We calculated the mean nearest-neighbour distance, minimum direct gap and density of 20 crystals that contain fluorine with optB88-vdW, using SIESTA 5.4.2, and the results are collected in the table. Unlike the other columns, the mean atomic mass needs no calculation beyond the chemical formula.

```
crystal   structure  mean nearest-neighbour distance (Å)  mean atomic mass (u)  minimum direct gap (eV)  density (g/cm³)
BaIF         P4/nmm                                 3.01                    94                     4.25              5.4
BaClF        P4/nmm                                 2.85                    64                     5.83              4.5
LaSF         P4/nmm                                 2.71                    63                     1.52              5.4
CsGeI2F          Pm                                 2.71                    96                     1.20              4.5
CdPbPF       P4/nmm                                 2.66                    92                     1.06              7.4
PbF2       fluorite                                 2.59                    82                     4.50              7.6
AgSbF4         R-3m                                 2.34                    51                     2.57              5.4
YAgF4          R-3m                                 2.29                    45                     2.44              5.0
LuAgF4         R-3m                                 2.26                    60                     2.31              6.8
ZnPb2F6      I4/mmm                                 2.24                    66                     4.39              7.7
LiYH2F2         R3m                                 2.22                    23                     3.52              3.0
BaPbF6         R-3m                                 2.20                    57                     2.28              6.0
LiLuH2F2        R3m                                 2.18                    37                     3.86              5.1
K2MgF4       I4/mmm                                 2.18                    25                     6.77              2.8
ScAgF4         R-3m                                 2.17                    38                     2.62              4.7
K2PtF6        P-3m1                                 2.15                    43                     2.37              5.0
CsSbF6          R-3                                 2.10                    46                     4.40              4.3
LiLaH2F2        R3m                                 2.09                    31                     2.74              4.2
BiF5       P6_3/mmc                                 2.02                    51                     1.41              5.2
SbF5       P6_3/mmc                                 1.91                    36                     3.35              4.0
```

The highest density in the table belongs to ZnPb2F6, at 7.7 g/cm³, and the lowest to K2MgF4, at 2.8 g/cm³. On the whole, crystals with a higher density also have a higher mean atomic mass, though the pattern is not without exceptions. BaPbF6 does not fit this tendency: its density is higher than that of CsGeI2F (6.0 g/cm³ against 4.5 g/cm³), yet its mean atomic mass is lower (57 u against 96 u). In CsGeI2F the atoms are heavier than in BaPbF6, yet CsGeI2F is the less dense of the two. The larger volume per atom, 35.647 Å³ against 15.777 Å³, explains this fully, because density is the mean atomic mass over the volume per atom. The 4 crystals that contain lead have a mean density of 7.2 g/cm³, the others one of 4.7 g/cm³.